The table lists the minimum direct gaps of 12 crystals of space group Pm, as calculated with mBJ in VASP. Prior to these calculations, the structures had been relaxed with PBE. Unlike the other values, the mean atomic mass is obtained from the formula alone.

```
crystal     mean atomic mass (u)  minimum direct gap (eV)
MgZn2CdSe4                 72.92                    2.561
Si4GeSnN8                  29.70                    3.809
Sc3GaN4                    32.58                    2.626
GaIn5As6                   91.11                    0.348
MgZn2CdO4                  41.43                    2.474
MgZn2CdTe4                 97.23                    2.237
Si2Ge3SnN8                 36.06                    3.271
MgZn2CdS4                  49.46                    3.410
MgCdGe2O4                  43.25                    2.995
AlGaIn2N4                  47.80                    1.680
AlGa2InSb4                 96.04                    0.342
Mg3Zn4CdO8                 35.93                    2.980
```

Among the crystals listed, the minimum direct gap is largest for Si4GeSnN8 at 3.809 eV and smallest for AlGa2InSb4 at 0.342 eV. The minimum direct gap mostly decreases as the mean atomic mass increases.

This does not hold for MgZn2CdS4 and Sc3GaN4. The mean atomic mass of MgZn2CdS4 is higher, 49.46 u against 32.58 u, while its minimum direct gap is larger, 3.410 eV against 2.626 eV. MgZn2CdTe4 and AlGa2InSb4 have nearly the same mean atomic mass (97.23 u and 96.04 u), but their minimum direct gap differs clearly (2.237 eV and 0.342 eV). The mean minimum direct gap is 0.790 eV for the 3 crystals that contain indium and 2.929 eV for all others in the table.